Minimum direct gap and effective electron mass computed for crystals that contain oxygen

Table 1 gives calculated values of minimum direct gap and effective electron mass for 10 crystals that contain oxygen. The calculations used PBE and were run in CP2K. The crystal structures were relaxed beforehand with PBEsol. The mean atomic mass is included for reference. It is obtained from the formula rather than computed.

| crystal | minimum direct gap (eV) | electron mass (mₑ) | mean atomic mass (u) |
|---|---|---|---|
| BaTiSnPbO6 (I-4) | 2.942 | 0.474 | 61 |
| WSnO5 (Pmc2_1) | 2.503 | 0.544 | 55 |
| SnO2 (P6_3/mmc) | 1.681 | 0.261 | 50 |
| YAlIn2O6 (R3) | 2.777 | 0.306 | 44 |
| Y3ScO6 (P3m1) | 4.194 | 1.216 | 41 |
| Sc3TaO7 (C222_1) | 3.591 | 1.481 | 39 |
| Sr4ZrTi3O12 (Pmmm) | 2.133 | 0.608 | 39 |
| BaCaTi2O6 (I-42m) | 2.014 | 1.100 | 37 |
| Zr2SiGeO8 (P-4m2) | 1.473 | 0.307 | 34 |
| Sc3AlO6 (R3) | 4.514 | 2.379 | 26 |

The minimum direct gap ranges from 1.473 eV for Zr2SiGeO8 to 4.514 eV for Sc3AlO6. Where the minimum direct gap is larger, the effective electron mass is usually larger as well. One exception concerns BaTiSnPbO6 and BaCaTi2O6. Of the two, BaTiSnPbO6 has the larger minimum direct gap, at 2.942 eV compared with 2.014 eV. Its effective electron mass of 0.474 mₑ is nevertheless smaller than the 1.100 mₑ found for BaCaTi2O6. The tendency also fails for YAlIn2O6 and Sr4ZrTi3O12. Of the two, YAlIn2O6 has the larger minimum direct gap, at 2.777 eV, while Sr4ZrTi3O12 has 2.133 eV. The effective electron mass of YAlIn2O6, at 0.306 mₑ, is smaller than that of Sr4ZrTi3O12, at 0.608 mₑ. The 3 crystals that contain scandium have a mean minimum direct gap of 4.100 eV. The remaining crystals average 2.218 eV.